The table below lists the maximum zone-centre phonon frequency without LO shift, density and formation energy of 6 crystals of space group R3m, all of which were calculated with PET-OMat-S in UPET 0.3.1. The calculations leave open whether each crystal can be made in practice, and some of them exist only on paper.

```
crystal      max. phonon at Γ, no LO shift (cm⁻¹)  density (g/cm³)  formation energy (eV/atom)
AlGa2In2As5                                   348             4.91                       −0.30
GaIn4P5                                       344             4.48                       −0.25
B5SbAs3P                                      750             4.98                        0.06
SiPbBi2                                       215             7.68                        0.38
Hg2PCl                                        287             6.46                       −0.19
ZnCd7Te4S4                                    296             5.12                       −0.50
```

Crystals with a higher maximum zone-centre phonon frequency without LO shift tend to have a lower density, although the trend is not strict. Not all crystals follow the trend, as B5SbAs3P and GaIn4P5 show. The maximum zone-centre phonon frequency without LO shift is higher for B5SbAs3P (750 cm⁻¹ versus 344 cm⁻¹), but the density of B5SbAs3P, 4.98 g/cm³, is higher than that of GaIn4P5, 4.48 g/cm³. The density of SiPbBi2, 7.68 g/cm³, is the highest in the set, whereas that of GaIn4P5, 4.48 g/cm³, is the lowest.